## Table: change in volume per atom and distance to the site's neighbours of point defects in crystals that contain sulfur

The table lists 11 point defects in crystals that contain sulfur together with their change in volume per atom and distance to the site's neighbours. All values were calculated with MACE-MPA-0 in MACE.

```
crystal	crystal structure	defect	change in volume (%)	mean distance to neighbours (Å)
Pb2SeS	C2/m	25% Al	-9.57	2.62
Mg2TeS	Cm	Cl-doped, +2.4% biaxial strain in the (11-20) plane, cell of 32 atoms	-1.70	2.86
NbSnS2	P6_3/mmc	N-doped, cell of 32 atoms	-1.53	2.17
ZrS	Pmmn	25% Hf, +1% biaxial strain in the (100) plane	-0.70	2.69
AlInS3	R3c	Ge-doped, cell of 30 atoms	-0.60	2.55
Cd2HgS3	P3m1	In-doped, cell of 24 atoms	-0.18	2.52
ZnCdSeS	Pmm2	Cu-doped, +0.75% biaxial strain in the (100) plane, cell of 32 atoms	-0.11	2.39
ZnS	wurtzite	5.56% P	0.42	2.29
TlBS3	P2_1/c	25% Si	1.96	3.31
Cu3AsS4	Pmn2_1	Mg-doped, cell of 32 atoms	2.25	2.48
AlGaCdS4	P2	Bi-doped, cell of 28 atoms	2.44	2.75
```

The change in volume per atom does not follow the distance to the site's neighbours in any obvious way. Neither one rises or falls with the other across the table. For the distance to the site's neighbours, the two ends of the range are TlBS3 with 25% Si and N-doped NbSnS2. TlBS3 with 25% Si sits at the top with 3.31 Å, and N-doped NbSnS2 sits at the bottom with 2.17 Å.